# Calculated volume per atom and density for crystals of space group P-4m2

This table holds calculated volume per atom and density for 9 crystals of space group P-4m2. The method was PET-OMat-S, and the program UPET. Unlike the other columns, the mean atomic mass was not calculated but derived from the formula.

| crystal | volume per atom (Å³) | density (g/cm³) | mean atomic mass (u) |
|---|---|---|---|
| NaCuHgTe2 | 29.5 | 6.112 | 108.47 |
| La2MoSbSe2 | 27.1 | 6.667 | 108.91 |
| GaAu2Sn2Sb | 24.9 | 9.142 | 137.14 |
| Sr3Hf3Al2C2 | 22.9 | 6.361 | 87.63 |
| Na2InCuP2 | 20.2 | 3.930 | 47.72 |
| NbW7 | 16.7 | 17.174 | 172.47 |
| MgSnN2 | 14.3 | 4.959 | 42.76 |
| TiNbO4 | 10.6 | 5.369 | 34.13 |
| TaVO4 | 10.3 | 7.927 | 49.31 |

Of all entries, NbW7 has the highest density (17.174 g/cm³) and Na2InCuP2 the lowest (3.930 g/cm³). In general, the density is higher where the mean atomic mass is higher. One departure from this concerns NaCuHgTe2 and TaVO4. Although the mean atomic mass of NaCuHgTe2 is higher, at 108.47 u against 49.31 u, its density is lower, at 6.112 g/cm³ against 7.927 g/cm³. Although the atoms of NaCuHgTe2 are heavier on average than those of TaVO4, NaCuHgTe2 has the lower density. This follows from its volume per atom, 29.5 Å³, compared with 10.3 Å³ for TaVO4. Density is mean atomic mass over volume per atom, and here the difference in volume is the larger effect.